## Crystals of space group P31m that contain arsenic: calculated minimum direct gap, lattice parameter c and mean nearest-neighbour distance

Calculated minimum direct gap, lattice parameter c and mean nearest-neighbour distance of 12 crystals of space group P31m that contain arsenic are collected in the table. All values were obtained with PBE in VASP 6.6.1.

| crystal | minimum direct gap (eV) | c (Å) | mean nearest-neighbour distance (Å) |
|---|---|---|---|
| B6As5N | 1.6 | 5.376 | 1.87 |
| Tl3As5O9 | 3.1 | 5.806 | 1.92 |
| K3As5O9 | 3.1 | 5.850 | 1.93 |
| Rb3As5O9 | 3.1 | 5.981 | 1.96 |
| Cs3As5O9 | 3.2 | 6.231 | 2.00 |
| Ga6AsN5 | 0.8 | 5.460 | 2.02 |
| Al6As5P | 1.8 | 6.601 | 2.44 |
| Al5GaAs6 | 1.3 | 6.654 | 2.48 |
| Al5InAs6 | 1.3 | 6.731 | 2.49 |
| Al3Ga2InAs6 | 0.6 | 6.738 | 2.50 |
| Ca3Zn6BiAs3P2 | 0.3 | 7.086 | 2.60 |
| Li3Sc2AlAs3I3 | 1.3 | 7.181 | 2.66 |

Crystals with a larger lattice parameter c tend to have a larger mean nearest-neighbour distance as well. K3As5O9 departs from this trend. Its lattice parameter c is larger than that of Ga6AsN5 (5.850 Å against 5.460 Å), yet its mean nearest-neighbour distance is smaller (1.93 Å against 2.02 Å).